This table collects PBEsol results for the density of states near the Fermi level, mean nearest-neighbour distance, surface energy and work function of 8 films with (101) faces. I performed the calculations with the unnamed code.

| crystal | crystal structure | film | DOS within 0.2 eV of the Fermi level (states/eV per atom) | mean nearest-neighbour distance (Å) | surface energy (J/m²) | work function (eV) |
|---|---|---|---|---|---|---|
| Ti2N(101) | rutile | 5.1 Å | 1.06 | 2.00 | 2.7 | 3.05 |
| Th2Cu(101) | I4/mcm | 11.1 Å | 1.28 | 2.88 | 1.4 | 3.27 |
| Zr2Ga(101) | I4/mcm | 4.2 Å | 1.35 | 2.79 | 1.9 | 3.91 |
| Al3Fe4(101) | I4/mmm | 8.7 Å | 0.73 | 2.42 | 2.4 | 4.25 |
| TiSb2(101) | I4/mcm | 10.8 Å | 0.63 | 2.79 | 1.1 | 4.26 |
| VMo4Si2Ge(101) | I4/mcm | 6.5 Å | 0.82 | 2.52 | 2.4 | 4.38 |
| W2B(101) | I4/mcm | 7.2 Å | 0.56 | 2.28 | 3.7 | 4.39 |
| PdPt(101) | P4/mmm | 11.2 Å | 1.93 | 2.73 | 1.8 | 5.57 |

The surface energy ranges from 1.1 J/m² for TiSb2(101) to 3.7 J/m² for W2B(101). I observe a tendency for the mean nearest-neighbour distance to decrease as the surface energy increases, with some exceptions. An exception: Th2Cu(101) has a higher surface energy than TiSb2(101) (1.4 J/m² against 1.1 J/m²), yet its mean nearest-neighbour distance of 2.88 Å is larger than the 2.79 Å of TiSb2(101).